**Work function and density of states near the Fermi level of films with (010) faces that contain germanium**

VASP 6.6.1 calculations at the PBEsol level were carried out for 8 films with (010) faces that contain germanium, and the resulting work function and density of states near the Fermi level are tabulated below. The calculations were performed on structures previously relaxed at the PBE level.

| crystal | crystal structure | film | work function (eV) | DOS within 0.2 eV of the Fermi level (states/eV per atom) |
|---|---|---|---|---|
| PtGe2(010) | Pnnm | 15.7 Å | 4.60 | 0.454 |
| W2Si3Ge(010) | Amm2 | 4.6 Å | 4.72 | 0.801 |
| Ti2Pt2Si3Ge(010) | – | 9 Å, Ge at the surface | 4.63 | 0.622 |
| Ni2SiGe(010) | Pmc2_1 | 17.2 Å | 4.44 | 0.450 |
| YGe(010) | Cmcm | 10.8 Å | 2.61 | 0.532 |
| NiPtGe2(010) | Pmc2_1 | 18.2 Å | 4.80 | 0.451 |
| Ti2SiGe(010) | C2/m | 7.3 Å | 4.17 | 0.889 |
| CoNiSiGe(010) | Pmc2_1 | 5.9 Å | 4.36 | 0.541 |

Of all entries, the density of states near the Fermi level is highest for Ti2SiGe(010) (0.889 states/eV per atom) and lowest for Ni2SiGe(010) (0.450 states/eV per atom). For these crystals, the density of states near the Fermi level cannot be judged from the work function, as no clear trend is seen. The density of states near the Fermi level is 0.801 states/eV per atom for W2Si3Ge(010) and 0.451 states/eV per atom for NiPtGe2(010), a clear difference, even though the work function is almost the same (4.72 eV and 4.80 eV).